# Calculated volume per atom and density for crystals that contain oxygen

Using PBE in the unnamed plane-wave code, we calculated the volume per atom and density of 9 crystals that contain oxygen, which the table below summarizes. Mean atomic masses are obtained from the formula and are not results of the calculations.

```
crystal  structure  volume per atom (Å³)  mean atomic mass (u)  density (g/cm³)
CaTaO       P4/mmm                 16.25                  79.0              8.1
In2O         P-3m1                 21.61                  81.9              6.3
CuSnO         Pmmm                 20.09                  66.1              5.5
V2GeO2       P-3m1                 13.86                  41.3              4.9
Zr3O8          P-1                 12.71                  36.5              4.8
Al2O3        P-3m1                 10.91                  20.4              3.1
CO       rock salt                  7.85                  14.0              3.0
Mg2O         P-4m2                 16.45                  21.5              2.2
Mg2O5       P6/mmm                 17.00                  18.4              1.8
```

The mean atomic mass mostly increases together with the density. CaTaO departs from this trend. Its density is higher than that of In2O (8.1 g/cm³ against 6.3 g/cm³), yet its mean atomic mass is lower (79.0 u against 81.9 u).

The volume per atom of In2O, 21.61 Å³, exceeds that of CaTaO, 16.25 Å³. This accounts for the lower density of In2O, even though its atoms are heavier. Values of the density lie between 1.8 g/cm³, for Mg2O5, and 8.1 g/cm³, for CaTaO.